**A table of volume per atom and density for crystals of space group Pmm2**

The table lists the volume per atom and density of 15 crystals of space group Pmm2, calculated with PET-MAD-S 1.6+D3(BJ) in UPET. The mean atomic mass is taken from the formula, so it is not an output of the calculations.

| crystal | volume per atom (Å³) | mean atomic mass (u) | density (g/cm³) |
|---|---|---|---|
| B4As3N | 11.413 | 35.3 | 5.1 |
| AlB7P8 | 16.942 | 21.9 | 2.1 |
| ZrHfTi2Se8 | 24.554 | 83.1 | 5.6 |
| B4Sb3N | 14.573 | 52.8 | 6.0 |
| Cd4Te2SeS | 30.441 | 102.0 | 5.6 |
| GaInSbP | 26.589 | 84.3 | 5.3 |
| In2BrClO2 | 20.202 | 62.8 | 5.2 |
| CdHgTeSe | 31.683 | 129.9 | 6.8 |
| ZrSnN2Cl2 | 19.400 | 51.5 | 4.4 |
| Cs2Ca2Br3Cl3 | 33.703 | 69.2 | 3.4 |
| YScAl2N4 | 10.613 | 30.5 | 4.8 |
| B4P3N | 10.076 | 18.8 | 3.1 |
| ZrTiN2Cl2 | 18.359 | 39.7 | 3.6 |
| ZnHgTeSe | 28.314 | 118.1 | 6.9 |
| Al2B2SbAsN2 | 17.065 | 37.5 | 3.7 |

Cs2Ca2Br3Cl3 has the largest volume per atom in the table, 33.703 Å³, and B4P3N has the smallest, 10.076 Å³. The mean atomic mass and the volume per atom tend to rise together: a higher mean atomic mass usually goes with a larger volume per atom. ZnHgTeSe and Cs2Ca2Br3Cl3 break the pattern. The mean atomic mass is 118.1 u for ZnHgTeSe and 69.2 u for Cs2Ca2Br3Cl3, yet the volume per atom of ZnHgTeSe, 28.314 Å³, is smaller than the 33.703 Å³ of Cs2Ca2Br3Cl3. The comparison of B4As3N and AlB7P8 gives one more exception. For B4As3N, the mean atomic mass is 35.3 u and the volume per atom is 11.413 Å³, while for AlB7P8 they are 21.9 u and 16.942 Å³, so here the higher mean atomic mass comes with a volume per atom that is smaller. The series B4P3N 10.076 Å³, B4As3N 11.413 Å³, B4Sb3N 14.573 Å³ differs in only one element, taken further down the same group each time, and the volume per atom increases throughout.